### Crystals of space group P-62m and their computed densities of states near the Fermi level

For 14 crystals of space group P-62m, we calculated densities of states near the Fermi level with PBE as implemented in CP2K 2026.2, and the results are collected below. The structures used here had already been relaxed with PBEsol. Unlike the other columns, the mean atomic mass needs no calculation, since the formula fixes it.

| crystal | DOS within 0.2 eV of the Fermi level (states/eV per atom) | mean atomic mass (u) |
|---|---|---|
| Li6PtPb2 | 0.233 | 72.3 |
| TiCoSi | 0.714 | 45.0 |
| Zr3Fe4Sb2 | 0.800 | 82.3 |
| Zr3Cu4Ge2 | 0.365 | 74.8 |
| NbReSi | 0.679 | 102.4 |
| La8Te | 1.388 | 137.7 |
| VGaP | 0.716 | 50.5 |
| TaGaP | 0.454 | 93.9 |
| TiCrP | 0.526 | 43.6 |
| CoSiGe | 0.710 | 53.2 |
| NbGaP | 0.498 | 64.5 |
| YMgAl | 0.556 | 46.7 |
| Hf6NiSb2 | 0.566 | 152.6 |
| Ni6Si2B | 0.444 | 46.6 |

The density of states near the Fermi level and the mean atomic mass appear to vary independently across this table.